## Computed formation energy and mean nearest-neighbour distance for crystals of four elements

The table lists 7 crystals of four elements with their formation energy and mean nearest-neighbour distance. All values were calculated with PBE in SIESTA 5.4.2.

| crystal | structure | formation energy (eV/atom) | mean nearest-neighbour distance (Å) |
|---|---|---|---|
| Zn2AsHO5 | P-1 | −1.345 | 1.638 |
| MgCu2SiO4 | P-3m1 | −1.293 | 1.869 |
| HfSiSn2O8 | Cmmm | −2.219 | 1.939 |
| Ta3NbV2N6 | P3 | −1.310 | 2.037 |
| TiTaSiC | R3m | −0.613 | 2.296 |
| PdPt3Si3Ge | Pm | −0.555 | 2.472 |
| AlCuAgPt | F-43m | −0.317 | 2.699 |

In general, a higher formation energy goes with a larger mean nearest-neighbour distance. Zn2AsHO5 and HfSiSn2O8 break the tendency. With −1.345 eV/atom, Zn2AsHO5 has a higher formation energy than HfSiSn2O8, which has −2.219 eV/atom. Yet the mean nearest-neighbour distance of Zn2AsHO5, 1.638 Å, is smaller than that of HfSiSn2O8, 1.939 Å. The mean nearest-neighbour distance is largest for AlCuAgPt (2.699 Å) and smallest for Zn2AsHO5 (1.638 Å).